Here are 8 crystals that contain silicon, each with its formation energy, density and mean nearest-neighbour distance as calculated by PBE. The calculations were run in VASP 6.6.1.

| crystal | structure | formation energy (eV/atom) | density (g/cm³) | mean nearest-neighbour distance (Å) |
|---|---|---|---|---|
| Pt8Si7Ge | Pm | −0.64 | 12.200 | 2.441 |
| PdIrSi2 | Pmm2 | −0.51 | 10.456 | 2.463 |
| Zr2SiGeO8 | I-4 | −2.80 | 5.459 | 1.801 |
| Si5GePb2 | Cm | 0.30 | 5.143 | 2.488 |
| NiSi2 | CdI2 type | −0.13 | 4.983 | 2.371 |
| ScNbSi2 | Pmc2_1 | −0.73 | 4.909 | 2.545 |
| TiNb3Si2C6 | P3m1 | −0.04 | 4.900 | 1.995 |
| TiV2Si2C5 | R3m | −0.05 | 3.866 | 1.928 |

- The mean nearest-neighbour distance ranges from 1.801 Å for Zr2SiGeO8 up to 2.545 Å for ScNbSi2.
- In this table, the mean nearest-neighbour distance and the density show no clear relation to each other.
- The crystals PdIrSi2 and Si5GePb2 have nearly the same mean nearest-neighbour distance, 2.463 Å and 2.488 Å, yet their density differs clearly: 10.456 g/cm³ against 5.143 g/cm³.